## Net spin moment per atom, formation energy, degree of spin polarisation near the Fermi level and density of states near the Fermi level across crystals of space group Immm

For 10 crystals of space group Immm we now have net spin moment per atom, formation energy, degree of spin polarisation near the Fermi level and density of states near the Fermi level, calculated at the PBE level in the unnamed plane-wave code. They are all in the table.

<table>
<tr><th>crystal</th><th>net moment per atom (μB)</th><th>formation energy (eV/atom)</th><th>degree of spin polarisation (%)</th><th>DOS within 0.2 eV of the Fermi level (states/eV per atom)</th></tr>
<tr><td>Mg3Cu2O5</td><td>0.20</td><td>-1.72</td><td>87.3</td><td>0.5</td></tr>
<tr><td>Ni5Pd2</td><td>0.59</td><td>0.04</td><td>80.4</td><td>1.6</td></tr>
<tr><td>Fe2CoPt</td><td>1.95</td><td>-0.04</td><td>70.2</td><td>0.9</td></tr>
<tr><td>Fe2Ni5</td><td>1.22</td><td>-0.05</td><td>68.1</td><td>1.0</td></tr>
<tr><td>Zr2TiSe6</td><td>0.06</td><td>-0.92</td><td>62.2</td><td>0.6</td></tr>
<tr><td>Zr2TiS6</td><td>0.03</td><td>-1.14</td><td>53.9</td><td>0.4</td></tr>
<tr><td>Mn2Ni5</td><td>1.44</td><td>-0.02</td><td>45.9</td><td>1.0</td></tr>
<tr><td>Zr2Ti2VN5</td><td>0.16</td><td>-1.50</td><td>24.4</td><td>0.5</td></tr>
<tr><td>Cr2MoN3</td><td>0.75</td><td>-0.31</td><td>8.0</td><td>0.4</td></tr>
<tr><td>Mn2Ni3</td><td>1.68</td><td>-0.02</td><td>1.5</td><td>1.0</td></tr>
</table>

Of all crystals in the table, Ni5Pd2 has the highest formation energy (0.04 eV/atom) and Mg3Cu2O5 the lowest formation energy (-1.72 eV/atom). On the whole, crystals with a higher formation energy also have a higher density of states near the Fermi level, though not every pair follows this.

Compare Zr2TiS6 with Mg3Cu2O5: formation energy is -1.14 eV/atom and -1.72 eV/atom, density of states near the Fermi level is 0.4 states/eV per atom and 0.5 states/eV per atom. So Zr2TiS6 has the higher formation energy but the lower density of states near the Fermi level. Mean formation energy: -0.01 eV/atom for the 4 crystals that contain nickel, -0.94 eV/atom for all others.